I ran PW91 calculations in GPAW for 10 crystals of space group P4/mmm, and the table gives the Fermi velocity and density of states near the Fermi level that came out of them. Before these calculations, I relaxed the crystal structures with PBEsol. Unlike the other columns, the mean atomic mass follows from the formula alone.

\begin{tabular}{lrrr}
\hline
crystal & mean Fermi velocity (×10⁵ m/s) & DOS within 0.2 eV of the Fermi level (states/eV per atom) & mean atomic mass (u) \\
\hline
Fe3Pt & 2.5 & 1.0 & 91 \\
MnFe3 & 2.5 & 1.0 & 56 \\
TiVCN & 4.9 & 0.5 & 31 \\
ZrMoN2 & 5.1 & 0.6 & 54 \\
TaVC2 & 5.2 & 0.5 & 64 \\
Al2RhRu & 5.6 & 0.4 & 64 \\
ZrCrN2 & 5.8 & 0.3 & 43 \\
Al2PtRh & 6.3 & 0.4 & 88 \\
ZrTiN2 & 7.4 & 0.4 & 42 \\
In2TeS & 9.0 & 0.4 & 97 \\
\hline
\end{tabular}

A higher Fermi velocity usually goes with a lower density of states near the Fermi level here. In2TeS and ZrCrN2 go against this: with 9.0 ×10⁵ m/s against 5.8 ×10⁵ m/s, In2TeS has the higher Fermi velocity, while its density of states near the Fermi level (0.4 states/eV per atom) is higher than that of ZrCrN2 (0.3 states/eV per atom).